Crystals that contain tin: minimum optical phonon frequency, shear modulus, bulk modulus and elastic constant C11

Table 1 lists the minimum optical phonon frequency, shear modulus, bulk modulus and elastic constant C11 of 13 crystals that contain tin, calculated at the SevenNet-l3i5 level with SevenNet.

| crystal | structure | min. optical phonon at Γ (cm⁻¹) | shear modulus (GPa) | bulk modulus (GPa) | C11 (GPa) |
|---|---|---|---|---|---|
| ZnSn3O4 | Pm-3m | -350.80 | 22 | 136.2 | 174.02 |
| Mg2ZrSnO6 | P4/mmm | -293.66 | 63 | 158.7 | 241.88 |
| Ti2SnPb3O9 | P-3m1 | -87.01 | 74 | 121.1 | 238.81 |
| Zr5AuSn3 | P6_3/mcm | -35.11 | 42 | 104.1 | 172.94 |
| FePdSn2 | P6/mmm | 15.47 | 27 | 99.3 | 156.36 |
| Si3Sn7 | R3m | 23.66 | 16 | 41.9 | 64.88 |
| In2NiPdSn4 | P-3m1 | 33.52 | 12 | 54.7 | 64.32 |
| TaNb3Ge4Sn2Sb2 | I4mm | 37.76 | 60 | 132.3 | 256.18 |
| Sr3HfSnO7 | I4mm | 47.60 | 74 | 128.9 | 255.60 |
| NiPt2Sn | P4/mmm | 54.03 | 51 | 180.9 | 238.44 |
| Si3Ge2Sn | P3m1 | 60.66 | 33 | 66.6 | 114.84 |
| Ru4GeSn3 | R3 | 79.98 | 37 | 128.9 | 184.31 |
| Ba3ZrSn2O9 | P-3m1 | 91.56 | 89 | 145.4 | 262.20 |

The minimum optical phonon frequency and the shear modulus do not appear to be related in any systematic way here. Of the crystals in the table, 5 contain oxygen. Their mean minimum optical phonon frequency is -118.46 cm⁻¹, whereas that of the others is 33.75 cm⁻¹. At 91.56 cm⁻¹, the minimum optical phonon frequency of Ba3ZrSn2O9 is the highest in the table. That of ZnSn3O4, -350.80 cm⁻¹, is the lowest. In the phonon frequencies listed in the table, negative values denote imaginary frequencies, which indicate that the structure is not stable in this form.